The following table holds 6 point defects in crystals that contain indium. For each of them the distance to the site's neighbours, change in volume per atom and density of states near the Fermi level were calculated with PBEsol, and the program used was the unnamed code.

```
crystal	crystal structure	defect	mean distance to neighbours (Å)	change in volume (%)	DOS within 0.4 eV of the Fermi level (states/eV per atom)
AlInIr6	P4/mmm	Co-doped, cell of 32 atoms	2.7518	-0.67	0.99
InP	rock salt	S-doped, cell of 32 atoms	2.7614	0.20	0.47
In	I4/mmm	Hg-doped, cell of 32 atoms	3.2852	-0.31	0.42
In3Ni2	P-3m1	Cu-doped, cell of 30 atoms	2.7639	0.56	0.33
GaInSb2	R3m	Pb-doped, cell of 32 atoms	2.9094	1.30	0.14
Ga2In2AsN3	R3m	Zn-doped, cell of 32 atoms	2.0688	-2.20	0.07
```

Of all the crystals in the table, Hg-doped In has the largest distance to the site's neighbours, 3.2852 Å, and Zn-doped Ga2In2AsN3 the smallest, 2.0688 Å. There is a tendency for the distance to the site's neighbours and the change in volume per atom to rise together: crystals with a larger distance to the site's neighbours usually have a larger change in volume per atom. One exception: Hg-doped In has a larger distance to the site's neighbours than Cu-doped In3Ni2 (3.2852 Å against 2.7639 Å), while its change in volume per atom is smaller (−0.31 % against 0.56 %).